### Films that contain oxygen: electron affinity and surface energy

We calculated the electron affinity and surface energy of 10 films that contain oxygen with PBEsol. The calculations used the unnamed code. The table gives the results.

```
crystal          crystal structure    film  electron affinity (eV)  surface energy (J/m²)
K2O(110)              antifluorite   6.7 Å                    1.51                  0.373
Ba3MoO6(010)                  C2/m   6.0 Å                    1.71                  0.527
V2Mn2O7(110)                  C2/m   5.0 Å                    4.89                  0.596
ZnCuO2(110)                   Pmma   7.9 Å                    4.71                  0.859
TeO2(100)                 P4_12_12   7.3 Å                    2.89                  0.435
WPbO4(001)                  I4_1/a  11.9 Å                    4.06                  0.292
In2Ag3BiO6(010)               C2/m  10.2 Å                    3.57                  0.814
MgVO3(110)                    Cmcm  18.6 Å                    3.45                  1.195
GaCuO2(11-20)                 R-3m   8.9 Å                    4.08                  1.091
SnO2(0001)                  P3_221   8.4 Å                    5.62                  0.500
```

- SnO2(0001) has the largest electron affinity, 5.62 eV. K2O(110) has the smallest electron affinity, 1.51 eV.
- The surface energy does not follow the electron affinity in any clear way here.
- WPbO4(001) and GaCuO2(11-20) nearly match in electron affinity: 4.06 eV against 4.08 eV. In surface energy they do not: 0.292 J/m² against 1.091 J/m².